## A table of crystals of space group Fmm2 that contain germanium with their density, maximum zone-centre phonon frequency without LO shift and shear modulus

Calculations with PET-MAD-S 1.6 in UPET 0.3.1 supply the density, maximum zone-centre phonon frequency without LO shift and shear modulus of 7 crystals of space group Fmm2 that contain germanium, and these values make up the table below.

| crystal | density (g/cm³) | max. phonon at Γ, no LO shift (cm⁻¹) | shear modulus (GPa) |
|---|---|---|---|
| W5Si9Ge | 10.202 | 437.97 | 172.31 |
| W2MoSi5Ge | 9.191 | 425.27 | 165.08 |
| W5Si7Ge3 | 10.664 | 418.45 | 161.92 |
| W10Si5Ge | 14.808 | 464.30 | 126.76 |
| V3GeTe5Se | 7.436 | 270.83 | 50.73 |
| InRh2Ge3 | 8.945 | 263.22 | 45.28 |
| ZnRh2Ge3 | 8.694 | 276.98 | 44.91 |

On the whole, crystals with a higher maximum zone-centre phonon frequency without LO shift also have a higher density. Consider, as a counterexample, W5Si9Ge and W5Si7Ge3. The maximum zone-centre phonon frequency without LO shift is 437.97 cm⁻¹ for W5Si9Ge and 418.45 cm⁻¹ for W5Si7Ge3, whereas the density is 10.202 g/cm³ and 10.664 g/cm³, so the density of W5Si9Ge is lower despite its higher maximum zone-centre phonon frequency without LO shift.